I used VASP 6.6.1 with r2SCAN+D3(BJ) to calculate the formation energy and mean nearest-neighbour distance of 8 crystals of four elements. The table collects the results.

```
crystal              formation energy (eV/atom)  mean nearest-neighbour distance (Å)
NbPtTe2Se2 (Pm)                          −0.483                                 2.61
Nb4TeSe4S3 (Cm)                          −1.028                                 2.53
ZnGa2SiO6 (P-6m2)                        −2.015                                 1.81
HfTiSe2S2 (P3m1)                         −1.568                                 2.52
Rb2SeBr3Cl3 (R-3m)                       −1.311                                 2.71
Mg2In2Te2O3 (P-3m1)                      −1.454                                 2.28
Nb2W2SeS7 (Pm)                           −1.074                                 2.43
ZrPt2Te3Se3 (Cm)                         −0.691                                 2.59
```

As a rule, the formation energy and the mean nearest-neighbour distance rise together in this table, though not in every case. The tendency does not hold for Nb4TeSe4S3 and Rb2SeBr3Cl3. The formation energy of Nb4TeSe4S3 is higher (−1.028 eV/atom against −1.311 eV/atom), but its mean nearest-neighbour distance (2.53 Å) is smaller than that of Rb2SeBr3Cl3 (2.71 Å). The mean nearest-neighbour distance of Rb2SeBr3Cl3, 2.71 Å, is the largest in the table, and that of ZnGa2SiO6, 1.81 Å, is the smallest.